### Mean nearest-neighbour distance, density and formation energy across crystals of three elements

MACE-MPA-0 calculations in MACE gave the mean nearest-neighbour distance, density and formation energy listed here for 9 crystals of three elements.

| crystal | structure | mean nearest-neighbour distance (Å) | density (g/cm³) | formation energy (eV/atom) |
|---|---|---|---|---|
| LiSi2N3 | Cmc2_1 | 1.782 | 2.95 | -1.207 |
| Ti2AlCu | P4/mmm | 2.742 | 5.11 | -0.233 |
| ZrSi2N4 | P2_1/m | 1.791 | 3.83 | -1.088 |
| Ta2CoRu | P4/mmm | 2.681 | 14.29 | -0.221 |
| NbAlO4 | Pmma | 1.916 | 3.75 | -2.789 |
| NaBiS2 | Fdd2 | 2.735 | 5.01 | -0.742 |
| Sc4GeO8 | C2/m | 1.988 | 3.94 | -3.172 |
| CoWSi | P3_112 | 2.495 | 11.86 | -0.139 |
| Ba2CdSe3 | Pnma | 2.893 | 5.33 | -1.587 |

CoWSi tops the table in formation energy with -0.139 eV/atom, while Sc4GeO8 is at the bottom with -3.172 eV/atom. Formation energy and density mostly rise together: a higher formation energy usually means a higher density. One exception is LiSi2N3 compared with Sc4GeO8: a higher formation energy (-1.207 eV/atom against -3.172 eV/atom), but a lower density (2.95 g/cm³ against 3.94 g/cm³). A further exception: with -1.088 eV/atom against -1.587 eV/atom, ZrSi2N4 has a higher formation energy than Ba2CdSe3, yet a lower density (3.83 g/cm³ against 5.33 g/cm³).